This table gives volume per atom and density of states near the Fermi level for 8 crystals of three elements. They were computed in the unnamed code at the r2SCAN level.

```
crystal	structure	volume per atom (Å³)	DOS within 0.2 eV of the Fermi level (states/eV per atom)
AgAuSn3	C2	23.803	0.35
CuAg2Sn	I-4m2	17.333	0.24
HfTaSi	Ima2	17.127	0.50
CaCu2Si2	I4/mmm	16.045	0.29
Ta2Al5Cu	P4/mmm	15.460	0.48
Zr2SiC	Pmc2_1	14.665	0.23
Zr2BC	P-3m1	13.846	0.40
Cu2AgPt	P4mm	13.839	0.32
```

No clear connection between the density of states near the Fermi level and the volume per atom appears in these data. The largest volume per atom in the table belongs to AgAuSn3, at 23.803 Å³, and the smallest to Cu2AgPt, at 13.839 Å³. The 3 crystals that contain silver have a mean volume per atom of 18.325 Å³, the others one of 15.429 Å³.